# Computed minimum direct gaps for a set of crystals that contain hafnium

For 8 crystals that contain hafnium, the minimum direct gaps are given in the following table. The values were obtained from calculations with MS2 in VASP. The structures were not relaxed in these calculations. They had already been relaxed with r2SCAN. It should be kept in mind that the mean atomic mass follows from the formula and is not a result of the calculations.

```json
[
  {"crystal": "ZrHfSn2O8", "structure": "Pm", "mean atomic mass (u)": 52.93, "minimum direct gap (eV)": 3.293},
  {"crystal": "Hf2N2O", "structure": "C2/m", "mean atomic mass (u)": 80.20, "minimum direct gap (eV)": 2.459},
  {"crystal": "ZrHfGe2O6", "structure": "Amm2", "mean atomic mass (u)": 51.10, "minimum direct gap (eV)": 3.145},
  {"crystal": "SrHfO3", "structure": "P4/mbm", "mean atomic mass (u)": 62.82, "minimum direct gap (eV)": 4.164},
  {"crystal": "SrHfO3", "structure": "Pnma", "mean atomic mass (u)": 62.82, "minimum direct gap (eV)": 4.445},
  {"crystal": "KHf2BiO6", "structure": "P4/mmm", "mean atomic mass (u)": 70.11, "minimum direct gap (eV)": 3.010},
  {"crystal": "HfSi4C5", "structure": "I-4", "mean atomic mass (u)": 35.09, "minimum direct gap (eV)": 2.189},
  {"crystal": "Hf3Si3N8", "structure": "P31c", "mean atomic mass (u)": 52.27, "minimum direct gap (eV)": 2.735}
]
```

The largest minimum direct gap in the table is found for SrHfO3 (Pnma) (4.445 eV), and the smallest minimum direct gap for HfSi4C5 (2.189 eV). No clear relation between mean atomic mass and minimum direct gap can be seen in this table.